This table collects the defect formation energy and maximum shift of a host atom of 6 point defects in crystals that contain hafnium. Each value was calculated in UPET with PET-MAD-S 1.6.

```
crystal	crystal structure	defect	defect formation energy (eV)	max. shift of a host atom (Å)
Zr4HfSe10	R-3m	Se vacancy (site 3 of 5), cell of 44 atoms	0.221	0.47
Hf2Ge	I4/mcm	Hf vacancy, cell of 23 atoms	2.172	0.15
HfN	NiAs type	Hf vacancy, +1% biaxial strain in the (0001) plane, cell of 35 atoms	3.357	0.14
HfSi2	Cmcm	Hf vacancy, cell of 29 atoms	3.580	0.20
Hf3InN4	Pm-3m	In-on-Hf antisite, cell of 64 atoms	4.415	0.04
Hf2TaC3	P-3m1	Hf vacancy, cell of 23 atoms	7.728	0.09
```

- A crystal with a larger maximum shift of a host atom usually has a lower defect formation energy, with some exceptions.
- One counterexample is the Hf vacancy in HfSi2, whose maximum shift of a host atom of 0.20 Å is larger than that of the Hf vacancy in Hf2Ge (0.15 Å). Its defect formation energy of 3.580 eV is nevertheless higher than the 2.172 eV found for the Hf vacancy in Hf2Ge.
- Among these crystals, the Se vacancy in Zr4HfSe10 has the largest maximum shift of a host atom, at 0.47 Å, and the In-on-Hf antisite in Hf3InN4 the smallest, at 0.04 Å.

Each defect is neutral. Its energy is taken for atoms exchanged with the pure elements.